This table holds lattice parameters a for 6 crystals with the rutile structure that contain oxygen. The calculations used r2SCAN as implemented in the unnamed plane-wave code. Mean atomic masses come from the formulas, not from the calculations.

| crystal | mean atomic mass (u) | a (Å) |
|---|---|---|
| CrO2 | 28.00 | 4.404 |
| SnO2 | 50.24 | 4.760 |
| SiO2 | 20.03 | 4.185 |
| RuO2 | 44.36 | 4.480 |
| VO2 | 27.65 | 4.540 |
| GeO2 | 34.88 | 4.411 |

In most cases, the crystal with the larger lattice parameter a also has the higher mean atomic mass. Compare VO2 and GeO2. VO2 has a larger lattice parameter a (4.540 Å, against 4.411 Å for GeO2), but a lower mean atomic mass (27.65 u, against 34.88 u).